For 10 crystals that contain sulfur we calculated the band gaps with HSE06 in VASP, and the table collects those values. Just so it's clear, the relaxation of the structures was done earlier, with PBE+D3(BJ). You get the mean atomic mass straight from the formula, so it isn't a calculated result.

```
crystal	structure	mean atomic mass (u)	band gap (eV)
SiS2	P4_2/nmc	31	2.6
GaS	P6_3mc	51	2.3
RuS2	Pa-3	55	1.6
WMo3S8	Pmm2	61	1.4
GaInS2	P-3m1	62	1.9
WMoS4	P-3m1	68	1.3
TiPtSe3S	P3m1	85	0.0
WSeS	C2/m	98	1.4
Bi2S3	Pnma	103	1.8
BiSBr	Pnma	107	2.6
```

Mean atomic mass and band gap don't seem to be connected in any clear way for these crystals.